**Table of shear modulus, minimum optical phonon frequency and maximum zone-centre phonon frequency without LO shift for crystals that contain aluminium**

This table contains calculated shear modulus, minimum optical phonon frequency and maximum zone-centre phonon frequency without LO shift for 10 crystals that contain aluminium. Method: MACE-MPA-0. Program: MACE. Unlike the other quantities, the mean atomic mass requires no calculation beyond the formula.

```
crystal	structure	shear modulus (GPa)	min. optical phonon at Γ (cm⁻¹)	max. phonon at Γ, no LO shift (cm⁻¹)	mean atomic mass (u)
Al3Ga3PN5	Cm	77.87	127.8	708	32.6
TaNbAl2O8	Pnc2	107.41	82.6	798	38.0
Al8Cu3Ru	C222	44.83	73.4	344	42.3
AlGaIn2O4	P-3m1	64.67	43.0	585	48.8
Al8CoCu2Pt	C222	46.17	70.7	331	49.7
Al5Hg	P2/m	10.37	40.6	238	55.9
AlGaIn3P5	Cm	35.41	62.1	402	59.6
AlGa7Sb2As6	Pm	29.01	49.0	331	75.5
Sc3Ta3Al2N2	Amm2	63.24	65.1	457	76.0
Al2CuPt	P2/m	53.96	77.3	307	78.1
```

Of all entries, TaNbAl2O8 has the highest shear modulus, 107.41 GPa, and Al5Hg the lowest shear modulus, 10.37 GPa. Crystals with a higher maximum zone-centre phonon frequency without LO shift tend to have a higher shear modulus. Against the trend, AlGaIn3P5, although its maximum zone-centre phonon frequency without LO shift (402 cm⁻¹) is higher than that of Al2CuPt (307 cm⁻¹), has a shear modulus of 35.41 GPa, which is lower than the 53.96 GPa of Al2CuPt.